### Surface energy and mean nearest-neighbour distance of films with (11-20) faces

This table gives 13 films with (11-20) faces with their surface energy and mean nearest-neighbour distance, calculated in LAMMPS 22 Jul 2025 with Stillinger-Weber.

```
crystal,crystal structure,film,surface energy (J/m²),mean nearest-neighbour distance (Å)
GaN(11-20),wurtzite,14.3 Å,2.42,1.95
Zn5Se2S3(11-20),R3m,7.9 Å,1.07,2.37
Zn2SeS(11-20),P3m1,9.7 Å,1.04,2.38
CdZnS2(11-20),R3m,5.9 Å,1.02,2.39
Zn3Cd2SeS4(11-20),R3m,7.9 Å,0.99,2.41
Zn2TeS(11-20),R3m,8.1 Å,0.80,2.43
ZnSe(11-20),wurtzite,8.1 Å,0.95,2.45
Zn5Te2Se2S(11-20),R3m,8.3 Å,0.81,2.47
Zn4CdSe5(11-20),R3m,8.1 Å,0.89,2.47
ZnCdSe2(11-20),P3m1,10.5 Å,0.83,2.49
CdS(11-20),wurtzite,12.6 Å,0.92,2.53
CdHgS2(11-20),P3m1,8.4 Å,0.79,2.53
Cd2SeS(11-20),P3m1,8.4 Å,0.84,2.55
```

Mean nearest-neighbour distance tends to be smaller where surface energy is higher. Compare CdS(11-20) and Zn2TeS(11-20). CdS(11-20) has a higher surface energy (0.92 J/m² vs 0.80 J/m²), but its mean nearest-neighbour distance is larger: 2.53 Å vs 2.43 Å. The surface energy of GaN(11-20), 2.42 J/m², is the highest in the table. That of CdHgS2(11-20), 0.79 J/m², is the lowest.